The density and volume per atom given here for 14 crystals that contain phosphorus were calculated, with LDA as the method and CP2K as the code. The mean atomic mass is not a result of the calculations. It follows directly from the formula.

| crystal | density (g/cm³) | mean atomic mass (u) | volume per atom (Å³) |
|---|---|---|---|
| Co2P (Pnma) | 8.2 | 49.6 | 9.99 |
| AlGa3Bi3P (Pmm2) | 6.7 | 111.8 | 27.55 |
| CrP (Pnma) | 6.0 | 41.5 | 11.48 |
| GaIn3P4 (I-43m) | 5.9 | 67.3 | 19.08 |
| AlInBiP (Pm) | 5.8 | 95.4 | 27.47 |
| Zn2Sn2Sb3P (C2) | 5.7 | 95.6 | 27.70 |
| ZrP (P6_3/mmc) | 5.7 | 61.1 | 17.76 |
| In8As5P3 (Amm2) | 5.4 | 86.6 | 26.58 |
| LaFe4P12 (Im-3) | 5.3 | 43.2 | 13.49 |
| AlGa2SbP2 (I-4m2) | 4.4 | 58.4 | 22.27 |
| AlGaInP3 (Cm) | 3.9 | 50.7 | 21.45 |
| MgSi2GeP4 (I-4) | 2.9 | 34.6 | 19.66 |
| Mn2FeP6C6 (P-31m) | 2.9 | 28.2 | 16.21 |
| Al2PN (P-6m2) | 2.6 | 24.7 | 15.83 |

Of all entries, Zn2Sn2Sb3P has the largest volume per atom (27.70 Å³), while Co2P has the smallest (9.99 Å³). The mean atomic mass and the volume per atom broadly follow each other in this table: where one is higher, the other is mostly larger. Compare Co2P and Mn2FeP6C6: Co2P has a higher mean atomic mass, 49.6 u against 28.2 u, and still its volume per atom of 9.99 Å³ is smaller than the 16.21 Å³ of Mn2FeP6C6. Whether all of these crystals can be made is not something these calculations answer. Some of them exist only on paper.